We calculated the maximum shift of a host atom and defect formation energy of 10 point defects in crystals that contain mercury with PET-OMat-S in UPET 0.3.1, and the table collects the results.

| crystal | crystal structure | defect | max. shift of a host atom (Å) | defect formation energy (eV) |
|---|---|---|---|---|
| Mg3HgSeS3 | Pm | Hg vacancy, cell of 31 atoms | 0.9 | 2.012 |
| HgSnPN | P3m1 | Sn-on-Hg antisite, cell of 36 atoms | 0.2 | -1.548 |
| MgCd3HgTe5 | Imm2 | Te-on-Cd antisite (site 2 of 3), cell of 30 atoms | 0.3 | 1.994 |
| Mg2Hg | Pnma | Hg interstitial, cell of 25 atoms | 1.5 | 1.918 |
| Zn3HgSeS3 | P3m1 | S-on-Se antisite, cell of 32 atoms | 0.1 | -0.191 |
| AlInHgSe2S2 | C2 | In vacancy, cell of 34 atoms | 1.0 | 3.221 |
| LiHg3 | P6_3/mmc | Hg-on-Li antisite, cell of 24 atoms | 0.2 | 0.403 |
| ZnHgSe2 | R3m | Hg-on-Zn antisite, cell of 28 atoms | 0.2 | 0.939 |
| Mg2CdHgTe4 | Pm | Te-on-Hg antisite, cell of 32 atoms | 0.3 | 1.471 |
| HgCdSe2 | P3m1 | Se vacancy (next to 1 Cd and 3 Hg), cell of 35 atoms | 1.8 | 1.372 |

The largest maximum shift of a host atom belongs to the Se vacancy in HgCdSe2, at 1.8 Å. The smallest belongs to the S-on-Se antisite in Zn3HgSeS3, at 0.1 Å. Comparing any two crystals, the one with the higher defect formation energy usually has the larger maximum shift of a host atom too. The Hg vacancy in Mg3HgSeS3 and the Se vacancy in HgCdSe2 go against this tendency: the Hg vacancy in Mg3HgSeS3 has the higher defect formation energy (2.012 eV against 1.372 eV), yet its maximum shift of a host atom, 0.9 Å, is smaller than that of the Se vacancy in HgCdSe2, 1.8 Å.